Tabulated change in volume per atom and distance to the site's neighbours of point defects in crystals that contain oxygen

The table below lists the change in volume per atom and distance to the site's neighbours of 16 point defects in crystals that contain oxygen, as calculated with CHGNet 0.3.0 in the chgnet package.

<table>
<tr><th>crystal</th><th>crystal structure</th><th>defect</th><th>change in volume (%)</th><th>mean distance to neighbours (Å)</th></tr>
<tr><td>TaInO4</td><td>P2/c</td><td>12.5% P</td><td>14.604</td><td>2.433</td></tr>
<tr><td>MnIn2FeO6</td><td>P-6m2</td><td>4.17% Cl</td><td>3.163</td><td>2.479</td></tr>
<tr><td>SiGeN2O</td><td>Cm</td><td>16.7% Ga</td><td>2.759</td><td>1.888</td></tr>
<tr><td>Fe3O4</td><td>Fd-3m</td><td>Mn-doped, cell of 28 atoms</td><td>2.711</td><td>2.067</td></tr>
<tr><td>ZrHfO4</td><td>P2_1/m</td><td>12.5% F</td><td>1.763</td><td>2.191</td></tr>
<tr><td>ScZn3AlO6</td><td>R3m</td><td>In-doped, cell of 44 atoms</td><td>1.520</td><td>2.097</td></tr>
<tr><td>HfTi3O8</td><td>Immm</td><td>Sn-doped, cell of 36 atoms</td><td>1.403</td><td>2.080</td></tr>
<tr><td>MgO</td><td>zinc blende</td><td>In-doped, cell of 32 atoms</td><td>1.048</td><td>2.159</td></tr>
<tr><td>TaNbO5</td><td>Pmn2_1</td><td>5% N</td><td>0.529</td><td>1.999</td></tr>
<tr><td>ZnO</td><td>zinc blende</td><td>Mn-doped, cell of 54 atoms</td><td>0.519</td><td>2.076</td></tr>
<tr><td>BaSrTi2O6</td><td>P4mm</td><td>Fe-doped, cell of 40 atoms</td><td>-0.055</td><td>2.048</td></tr>
<tr><td>Ta2NiO6</td><td>P4_2/mnm</td><td>25% Cr</td><td>-0.104</td><td>2.066</td></tr>
<tr><td>BaTiO3</td><td>Amm2</td><td>Ni-doped, cell of 40 atoms</td><td>-0.249</td><td>2.137</td></tr>
<tr><td>TiO2</td><td>Pnma</td><td>N-doped, cell of 24 atoms</td><td>-0.318</td><td>1.795</td></tr>
<tr><td>MgZn2O3</td><td>Imm2</td><td>10% Al, +1% biaxial strain in the (100) plane</td><td>-0.637</td><td>1.808</td></tr>
<tr><td>ZrHfGeSnO8</td><td>I-4</td><td>Al-doped, cell of 48 atoms</td><td>-1.506</td><td>1.852</td></tr>
</table>

In general, crystals with a larger distance to the site's neighbours also have a larger change in volume per atom, although the relation is not strict. One exception is Ni-doped BaTiO3, compared with SiGeN2O with 16.7% Ga. Although the distance to the site's neighbours of Ni-doped BaTiO3 is larger (2.137 Å against 1.888 Å), its change in volume per atom (-0.249 %) is smaller than that of SiGeN2O with 16.7% Ga (2.759 %). The comparison of In-doped MgO with Mn-doped Fe3O4 also runs counter to the tendency, since In-doped MgO has a larger distance to the site's neighbours than Mn-doped Fe3O4, 2.159 Å against 2.067 Å, but its change in volume per atom of 1.048 % is smaller than the 2.711 % found for Mn-doped Fe3O4.